The following mean nearest-neighbour distance and density of states near the Fermi level of 17 films that contain vanadium were calculated with the unnamed code at the PBEsol level.

| crystal | crystal structure | film | mean nearest-neighbour distance (Å) | DOS within 0.2 eV of the Fermi level (states/eV per atom) |
|---|---|---|---|---|
| VW3(010) | Cmmm | 6.7 Å | 2.6354 | 1.008 |
| VIr3(100) | I4/mmm | 5.7 Å | 2.5901 | 1.329 |
| VReSi4(100) | C2/m | 11.5 Å | 2.5090 | 0.537 |
| V6Mo(11-20) | R-3 | 16.7 Å | 2.4906 | 1.458 |
| ScVSi4(110) | F222 | 8.3 Å | 2.4698 | 0.659 |
| V7W2(111) | – | 8 Å, W at the surface | 2.4401 | 1.070 |
| V2Ru3Ge2(11-20) | R3m | 8.3 Å | 2.4351 | 0.674 |
| VCrAs2(010) | Pmc2_1 | 12.3 Å | 2.3590 | 0.721 |
| VCo2WSi2(010) | Pmc2_1 | 20.4 Å | 2.3185 | 0.870 |
| VCoSi(010) | Pnma | 7.0 Å | 2.2797 | 1.258 |
| V3Al2WC2(11-20) | P3m1 | 7.3 Å | 2.1346 | 0.681 |
| Ta2VC3(001) | Immm | 9.2 Å | 2.1077 | 0.560 |
| VWN2(100) | Imm2 | 8.4 Å | 2.0419 | 0.426 |
| HfVN2(11-20) | P-6m2 | 3.6 Å | 1.9753 | 0.583 |
| ZrV2CN2(11-20) | P3m1 | 9.1 Å | 1.9728 | 0.538 |
| VWO4(100) | Cmmm | 13.2 Å | 1.8808 | 0.405 |
| VB2(10-11) | P6/mmm | 7.8 Å | 1.8675 | 0.366 |

- Among these crystals, the highest density of states near the Fermi level belongs to V6Mo(11-20) and the lowest density of states near the Fermi level to VB2(10-11).
- In general, the density of states near the Fermi level is higher where the mean nearest-neighbour distance is larger.
- VReSi4(100) and VCoSi(010) go against this tendency: VReSi4(100) has the larger mean nearest-neighbour distance (2.5090 Å against 2.2797 Å), yet its density of states near the Fermi level is lower (0.537 states/eV per atom against 1.258 states/eV per atom).